Calculated net spin moment per atom and degree of spin polarisation near the Fermi level for crystals that contain hafnium

Calculated net spin moment per atom and degree of spin polarisation near the Fermi level for 9 crystals that contain hafnium (PBE, GPAW).

```
crystal	net moment per atom (μB)	degree of spin polarisation (%)
HfNbFe4 (F-43m)	0.980	29
HfV (WC type)	0.608	53
HfMnP (P4/nmm)	0.582	32
ZrHf2V (Imm2)	0.436	34
HfMoSe4 (P4/mmm)	0.350	12
ZrHfCrN3 (P3m1)	0.343	6
HfTa2CrN4 (P3m1)	0.172	11
HfCoNiSi2 (I-4m2)	0.151	3
Hf2CoPt3Si4 (P-4m2)	0.060	1
```

Of all entries, HfV shows the highest degree of spin polarisation near the Fermi level (53 %) and Hf2CoPt3Si4 the lowest (1 %). In crystals whose degree of spin polarisation near the Fermi level is higher, the net spin moment per atom is mostly larger. ZrHf2V goes against this: its degree of spin polarisation near the Fermi level is higher than that of HfNbFe4 (34 % against 29 %), yet its net spin moment per atom of 0.436 μB is smaller than the 0.980 μB of HfNbFe4.